# Mean nearest-neighbour distance and work function of films that contain silicon

The table below lists the mean nearest-neighbour distance and work function of 9 films that contain silicon, all calculated with r2SCAN in the unnamed code.

| crystal | crystal structure | film | mean nearest-neighbour distance (Å) | work function (eV) |
|---|---|---|---|---|
| Co2PdSi6(10-10) | P-3m1 | 13.1 Å | 2.281 | 5.0 |
| NiPdSi2(001) | P2_1/m | 5.9 Å | 2.302 | 4.6 |
| SiSn2Pb(11-20) | R3m | 4.5 Å | 2.766 | 4.3 |
| Y4Ni3Si(001) | – | 11 Å, Si at the surface | 2.599 | 3.2 |
| NiRu2Si6(100) | Immm | 5.8 Å | 2.339 | 4.9 |
| Pt2Si(10-10) | P-62m | 22.5 Å | 2.401 | 5.1 |
| W2MoSi6(001) | C222 | 19.8 Å | 2.518 | 4.2 |
| NbMo3Si2Ge2(100) | – | 10 Å, Nb at the surface | 2.524 | 3.9 |
| VCoSi(010) | Pnma | 8.8 Å | 2.277 | 4.8 |

The work function spans from 3.2 eV for Y4Ni3Si(001) up to 5.1 eV for Pt2Si(10-10). As a rule, though not a strict one, the crystals with a larger work function are those with a smaller mean nearest-neighbour distance. The tendency does not always hold. For Pt2Si(10-10) the work function is 5.1 eV, for VCoSi(010) it is 4.8 eV. The mean nearest-neighbour distance of Pt2Si(10-10) is 2.401 Å, which is larger than the 2.277 Å of VCoSi(010).